### Elastic constant C12 and mean nearest-neighbour distance across crystals of space group P3m1

What follows are the calculated elastic constant C12 and mean nearest-neighbour distance of 14 crystals of space group P3m1. The method was MACE-MPA-0+D3(BJ), and the program was MACE 0.3.16.

| crystal | C12 (GPa) | mean nearest-neighbour distance (Å) |
|---|---|---|
| SiGeN2 | 88 | 1.8126 |
| MgGeN2 | 90 | 1.8835 |
| InSiCN | 115 | 1.8973 |
| Ga2BiN3 | 93 | 2.0495 |
| YScAlN3 | 131 | 2.1986 |
| Zn3Hg3SeS5 | 48 | 2.4172 |
| Mg2Zn4Se5S | 47 | 2.4533 |
| ZrPtS4 | 47 | 2.4729 |
| Zr5SeS9 | 31 | 2.5687 |
| Hg3SeS2 | 42 | 2.5826 |
| ZrSeS | 23 | 2.6012 |
| Zr2Se3S | 19 | 2.6461 |
| Ga3In5Te8 | 21 | 2.7098 |
| AlAgTe2 | 46 | 2.7368 |

Crystals with a higher elastic constant C12 tend to have a smaller mean nearest-neighbour distance. Compare YScAlN3 with SiGeN2. The elastic constant C12 is 131 GPa for YScAlN3 and 88 GPa for SiGeN2. The mean nearest-neighbour distance is 2.1986 Å for YScAlN3 and 1.8126 Å for SiGeN2. So YScAlN3 has the higher elastic constant C12 but the larger mean nearest-neighbour distance. Calculations like these cannot tell whether every one of these crystals can actually be made. Some of them exist only on paper.